# Computed density of states near the Fermi level and distance to the site's neighbours of point defects in crystals that contain nitrogen

This table collects calculated values of density of states near the Fermi level and distance to the site's neighbours for 11 point defects in crystals that contain nitrogen. The calculations used PBE as implemented in the unnamed code.

```
crystal     crystal structure                      defect  DOS within 0.4 eV of the Fermi level (states/eV per atom)  mean distance to neighbours (Å)
WN                   wurtzite   S-doped, cell of 36 atoms                                                      0.560                            2.477
Zr3TiN2                  Amm2  Hf-doped, cell of 24 atoms                                                      0.532                            2.239
Ti6NbN7                  R-3m                     14.3% C                                                      0.422                            2.153
ZrHfTiN3                 Imm2   C-doped, cell of 30 atoms                                                      0.387                            2.220
ZrNbN2                  P-6m2   O-doped, cell of 36 atoms                                                      0.385                            2.298
TiNb3N4                  Imm2  Hf-doped, cell of 32 atoms                                                      0.383                            2.252
Hf2TiNb3N6               P3m1                     16.7% O                                                      0.377                            2.308
ScTi3N4                  R-3m                    16.7% Nb                                                      0.368                            2.208
Ti5C2N3                  C2/m                     4.76% B                                                      0.329                            2.169
HfNbCN                    R3m                    7.69% Zr                                                      0.326                            2.293
HfWN2                   P-6m2                      25% Zr                                                      0.177                            2.368
```

Sorting the crystals by distance to the site's neighbours leaves their densities of states near the Fermi level without a recognizable pattern. Among these crystals, S-doped WN reaches the highest density of states near the Fermi level. The crystal with the lowest density of states near the Fermi level is HfWN2 with 25% Zr.